The following table gives calculated values for 9 oxygen interstitials. The defect formation energy and maximum shift of a host atom were computed with MACE-MPA-0, and all runs were performed with MACE.

```json
[
  {"crystal": "Rh", "crystal structure": "fcc", "defect": "O interstitial, cell of 28 atoms", "defect formation energy (eV)": 1.9, "max. shift of a host atom (Å)": 0.2},
  {"crystal": "In2SiGeO7", "crystal structure": "Cm", "defect": "O interstitial, cell of 34 atoms", "defect formation energy (eV)": 1.6, "max. shift of a host atom (Å)": 0.6},
  {"crystal": "PbSe", "crystal structure": "rock salt", "defect": "O interstitial, cell of 33 atoms", "defect formation energy (eV)": -0.6, "max. shift of a host atom (Å)": 0.5},
  {"crystal": "CaHfAs2", "crystal structure": "R-3m", "defect": "O interstitial, −0.5% biaxial strain in the (0001) plane, cell of 29 atoms", "defect formation energy (eV)": -2.5, "max. shift of a host atom (Å)": 0.4},
  {"crystal": "Ge", "crystal structure": "Pm-3m", "defect": "O interstitial, cell of 33 atoms", "defect formation energy (eV)": 0.2, "max. shift of a host atom (Å)": 0.1},
  {"crystal": "CaGa2GeTe", "crystal structure": "P6_3mc", "defect": "O interstitial, cell of 31 atoms", "defect formation energy (eV)": -4.1, "max. shift of a host atom (Å)": 0.5},
  {"crystal": "KBi2", "crystal structure": "cubic Laves", "defect": "O interstitial, cell of 25 atoms", "defect formation energy (eV)": -2.0, "max. shift of a host atom (Å)": 0.2},
  {"crystal": "Ti4Si7Ge", "crystal structure": "C2", "defect": "O interstitial, cell of 25 atoms", "defect formation energy (eV)": -1.3, "max. shift of a host atom (Å)": 0.3},
  {"crystal": "CuH", "crystal structure": "wurtzite", "defect": "O interstitial, cell of 49 atoms", "defect formation energy (eV)": -0.6, "max. shift of a host atom (Å)": 1.0}
]
```

A comparison of maximum shift of a host atom and defect formation energy across the table reveals no clear trend. At the upper end of the range, the O interstitial in Rh reaches a defect formation energy of 1.9 eV. At the lower end stands the O interstitial in CaGa2GeTe, with -4.1 eV.

The defect energies are stated for neutral defects, with atoms exchanged with the pure elements.